## Computed density and mean nearest-neighbour distance of crystals of space group R-3m

This table holds the density and mean nearest-neighbour distance that I calculated for 21 crystals of space group R-3m. The calculations were done with PBE in VASP 6.6.1.

```
crystal       density (g/cm³)  mean nearest-neighbour distance (Å)
Cu3Au3Sn2              12.190                                2.772
HfNbC2                 10.355                                2.268
Lu4MgZnPd2              9.637                                2.976
Ag4PbSb2                8.876                                2.935
Al2Cu3Rh3               8.419                                2.531
Ge3SnBi4O14             8.233                                2.042
Na3Au3Sb2               7.281                                2.968
NaBiO2                  7.030                                2.469
Cd7Se5S2                6.456                                2.827
Ca4Ag2PbBi              5.888                                3.245
Ba4TlCdSn2              5.868                                3.682
PdRuSi4                 5.647                                2.452
Sn8Sb4Br3Cl             5.563                                3.123
Ti4CrN5                 5.522                                2.107
Fe3Ru3S8                5.340                                2.229
Co2Ni2RuSi10            5.088                                2.313
GaAs                    4.978                                2.491
Al3Ni2                  4.789                                2.500
Ge3Sn3P8                4.397                                2.482
Al2CuB6                 3.932                                1.952
Ca2Mg3Si                2.011                                3.133
```

Within this set, the mean nearest-neighbour distance does not follow the density in any recognizable manner.